Computed maximum atomic spin moments of crystals that contain osmium

We calculate the maximum atomic spin moments of 13 crystals that contain osmium with PBEsol, using VASP 6.6.1, and collect the results in the table below. Unlike the other columns, the mean atomic mass results from the formula alone.

\begin{tabular}{lrrr}
\hline
crystal & structure & mean atomic mass (u) & max. spin moment of an atom (μB) \\
\hline
K2OsBr6 & Fm-3m & 83.09 & 1.393 \\
In2Os2O7 & Fd-3m & 65.64 & 0.625 \\
Co5Os & R32 & 80.82 & 1.148 \\
K2OsBr2Cl4 & Imm2 & 63.34 & 1.409 \\
Fe2PtOs & P4/mmm & 124.25 & 2.352 \\
MnCoOsSi & F-43m & 83.05 & 2.812 \\
La3Fe4Os4B6 & Fmm2 & 86.23 & 1.352 \\
HoOs2Sn2 & I4/mmm & 156.56 & 3.491 \\
Sr2CdOsO6 & Fm-3m & 57.39 & 1.291 \\
Mg4OsN4 & P-43m & 38.16 & 0.966 \\
Sc2Os2O7 & Fd-3m & 52.94 & 0.460 \\
Rb2OsBr3Cl3 & Fmm2 & 78.58 & 1.409 \\
CrFeOs2Sb6As2 & Cm & 114.06 & 2.095 \\
\hline
\end{tabular}

The maximum atomic spin moment is largest for HoOs2Sn2, at 3.491 μB, and smallest for Sc2Os2O7, at 0.460 μB. Crystals with a higher mean atomic mass mostly have a larger maximum atomic spin moment as well. Co5Os departs from this tendency. Its mean atomic mass is higher than that of K2OsBr2Cl4 (80.82 u against 63.34 u), but its maximum atomic spin moment is smaller (1.148 μB against 1.409 μB). Grouping the 3 crystals that contain oxygen gives a mean maximum atomic spin moment of 0.792 μB. Outside this group the mean is 1.843 μB.